Values of formation energy and net spin moment per atom are given for 11 crystals of space group Pmm2. They were obtained from PBE calculations run in the unnamed plane-wave code. Unlike the other columns, the mean atomic mass requires no calculation beyond the formula.

```
crystal     formation energy (eV/atom)  mean atomic mass (u)  net moment per atom (μB)
FeCo3                             0.05                    58                      1.81
MnFeCo2Ni4                       -0.05                    58                      1.42
TaCo2Ni                          -0.09                    89                      0.56
Ti2TaCo8Ni                       -0.27                    67                      0.51
HfTa3Cr2N6                       -0.86                    76                      0.44
TiV3O8                           -2.50                    27                      0.25
TaCo8NiMo2                       -0.10                    75                      0.20
TaCo8NiW2                        -0.13                    90                      0.20
ZrVN2                            -1.08                    43                      0.17
Zr2HfVO8                         -3.02                    45                      0.08
TaVCN                            -0.62                    64                      0.03
```

Extremes of net spin moment per atom: maximum 1.81 μB (FeCo3), minimum 0.03 μB (TaVCN). A higher formation energy mostly goes with a larger net spin moment per atom in these crystals.

A deviation: TaVCN has formation energy -0.62 eV/atom and net spin moment per atom 0.03 μB, while TiV3O8 has formation energy -2.50 eV/atom and net spin moment per atom 0.25 μB. Although the formation energy of TaVCN is higher, its net spin moment per atom is smaller. Crystals that contain vanadium (4 in the table) average 0.13 μB in net spin moment per atom, against 0.73 μB for the others.